# Table of band gap and electron affinity: sheets that contain chlorine

The table lists band gap and electron affinity for 14 sheets that contain chlorine. All values were calculated with HSE06@PBE in GPAW 26.7.0. Before these calculations, all structures had been relaxed with PBE+D3(BJ).

| crystal | form | band gap (eV) | electron affinity (eV) |
|---|---|---|---|
| CaCl2 | turned 180°, Cl over Cl | 7.270 | 1.8 |
| BeCl2 | 2 layers | 7.250 | 1.2 |
| MgCl2 | 3 layers | 7.183 | 1.9 |
| AlCl3 | 2 layers | 6.823 | 2.0 |
| LuYCl6 | 4 layers | 6.316 | 2.8 |
| MgZnCl4 | 2 layers | 5.977 | 3.0 |
| CaCdCl4 | 2 layers | 5.306 | 3.7 |
| AlAgCl4 | 2 layers | 4.647 | 3.0 |
| NaNbCl6 | 2 layers | 3.908 | 4.7 |
| Li2ReCl6 | single layer | 2.924 | 4.6 |
| NbS2Cl2 | 2 layers | 2.383 | 3.5 |
| Re3S4Cl | 2 layers | 2.097 | 5.0 |
| ZrCl2 | 2 layers | 1.440 | 2.7 |
| Al2PCl | single layer | 1.238 | 5.1 |

Sorting by electron affinity brings out an inverse trend. A larger electron affinity generally means a smaller band gap. The tendency does not always hold. For CaCdCl4, the electron affinity is larger than for ZrCl2 (3.7 eV against 2.7 eV), and still its band gap is larger (5.306 eV against 1.440 eV). The electron affinity ranges from 1.2 eV for BeCl2 to 5.1 eV for Al2PCl.